The following 13 crystals of space group Pmn2_1 are listed with their density, formation energy and mean nearest-neighbour distance, as calculated with PBEsol in the program VASP 6.6.1. The mean atomic mass requires no calculation beyond the formula, so it is not a computed result.

```
crystal,density (g/cm³),mean atomic mass (u),formation energy (eV/atom),mean nearest-neighbour distance (Å)
K2Na2AsCl,2.202,39.1,-0.822,3.0257
Mg2Cu2SnSb,5.937,69.4,-0.249,2.6509
OsSnTe,11.185,145.5,-0.009,2.6173
ZrTiSi2,5.090,48.8,-0.921,2.5248
ZrTiPt2Si2,10.564,97.6,-1.148,2.5105
ZrNiGe2,7.750,73.8,-0.523,2.4767
GaFe2Sb,8.564,75.8,-0.008,2.4646
NiIrGe2,11.395,99.0,-0.386,2.4044
NiRuGe2,9.100,76.3,-0.345,2.3988
Fe3NiP2,7.541,48.0,-0.598,2.1712
MgBi2O6,7.419,59.8,-1.228,2.0886
Zn3WN4,7.475,54.5,-0.343,1.9286
Si3C,2.732,24.1,0.133,1.9209
```

The highest density in the table belongs to NiIrGe2 (11.395 g/cm³), the lowest to K2Na2AsCl (2.202 g/cm³). On the whole, the mean atomic mass and the density rise together: where the mean atomic mass is higher, the density is mostly higher too. The trend does not hold everywhere. Compared with Fe3NiP2, Mg2Cu2SnSb has a higher mean atomic mass (69.4 u against 48.0 u), but its density is lower (5.937 g/cm³ against 7.541 g/cm³). Density equals the mean atomic mass divided by the volume per atom. For Mg2Cu2SnSb the volume per atom is 19.4 Å³, against 10.6 Å³ for Fe3NiP2, and this explains why Mg2Cu2SnSb is the less dense crystal despite its heavier atoms. The 3 crystals that contain germanium have a mean density of 9.415 g/cm³, compared with 6.871 g/cm³ for the others.